Calculated band gap on the k-point mesh, maximum atomic spin moment and volume per atom for crystals that contain cadmium

Calculations with PBE+U in VASP 6.6.1 were carried out for 11 crystals that contain cadmium, and the resulting band gap on the k-point mesh, maximum atomic spin moment and volume per atom are collected in the table. Zero stands for any gap under 0.1 eV. Whether each of these crystals can be made is not settled by calculations like these, and some exist only on paper.

| crystal | structure | gap on the k-point mesh (eV) | max. spin moment of an atom (μB) | volume per atom (Å³) |
|---|---|---|---|---|
| EuCdNi2Cu3 | Pnma | 0.0 | 6.69 | 15.9 |
| VCdAgO4 | Pnma | 1.9 | 0.00 | 14.1 |
| V4CdO10 | C2/m | 1.0 | 1.02 | 13.0 |
| TiCdFe2O6 | R3 | 2.3 | 4.25 | 11.2 |
| CdCo7O8 | Cm | 0.7 | 2.65 | 12.7 |
| CrAlCd4O7 | P6_3/mmc | 0.1 | 3.09 | 13.9 |
| EuCd4Cu | P-62m | 0.0 | 6.76 | 23.3 |
| Cs3Cd2CoF9 | Amm2 | 2.6 | 2.80 | 18.0 |
| V3CrCdO10 | C2/m | 1.4 | 2.86 | 15.5 |
| MnCdFeO4 | Pnma | 0.7 | 4.28 | 11.0 |
| Eu2Zn11Cd6 | R-3m | 0.0 | 6.74 | 19.7 |

In terms of maximum atomic spin moment, EuCd4Cu comes out on top with 6.76 μB, and VCdAgO4 at the bottom with 0.00 μB. Where a crystal has a larger band gap on the k-point mesh than another, its maximum atomic spin moment is in most cases smaller. A counterexample is given by TiCdFe2O6 and CdCo7O8. Although TiCdFe2O6 has the larger band gap on the k-point mesh (2.3 eV against 0.7 eV), a larger maximum atomic spin moment is obtained for it (4.25 μB against 2.65 μB). Of the crystals listed, 3 contain europium. Their mean maximum atomic spin moment is 6.73 μB, against 2.62 μB for the remainder.